This record gives calculated formation energy, density and volume per atom for 15 crystals that contain selenium. The calculations were run in SIESTA with PBEsol+D3. The mean atomic mass listed was obtained from the formula of each crystal.

| crystal | structure | formation energy (eV/atom) | density (g/cm³) | mean atomic mass (u) | volume per atom (Å³) |
|---|---|---|---|---|---|
| Mg3Zn3SeO5 | R32 | -1.78 | 4.6 | 35.67 | 12.946 |
| Mg3Zn3Se5O | R32 | -0.89 | 4.4 | 56.66 | 21.206 |
| Ga4Se3S | P3m1 | -0.64 | 5.0 | 68.48 | 22.970 |
| Mg5Te4Se | I-4 | -0.88 | 3.8 | 71.09 | 31.456 |
| GaCuSe2 | I-42d | -0.41 | 5.7 | 72.80 | 21.323 |
| GaAg2BSe4 | I-4 | -0.24 | 6.0 | 76.52 | 21.298 |
| Sb4Se3S3 | C2/m | -0.33 | 5.5 | 82.01 | 24.716 |
| Sb4Se3S3 | Cm | -0.34 | 5.5 | 82.01 | 24.607 |
| Cu2HgSiSe4 | I-42m | -0.21 | 6.3 | 83.96 | 22.135 |
| In4Se3S | P3m1 | -0.55 | 5.5 | 91.03 | 27.467 |
| AlTlSe2 | I4/mcm | -0.77 | 6.4 | 97.33 | 25.067 |
| In2TeSe | R3m | -0.39 | 5.7 | 109.05 | 31.568 |
| Sb4Te3Se3 | C2/m | -0.19 | 6.3 | 110.68 | 29.005 |
| GaAuTeSe | I2_12_12_1 | -0.11 | 7.4 | 118.32 | 26.687 |
| CdHg2Se3 | Cm | -0.31 | 7.4 | 125.08 | 28.062 |

- The volume per atom ranged from 12.946 Å³ for Mg3Zn3SeO5 to 31.568 Å³ for In2TeSe.
- Crystals with a higher mean atomic mass generally had a larger volume per atom as well.
- Against the tendency, Cu2HgSiSe4 shows a higher mean atomic mass than Mg5Te4Se (83.96 u vs. 71.09 u), while its volume per atom is smaller (22.135 Å³ vs. 31.456 Å³).
- Averaged over the 4 crystals that contain tellurium, the volume per atom was 29.679 Å³. For the rest it was 22.891 Å³.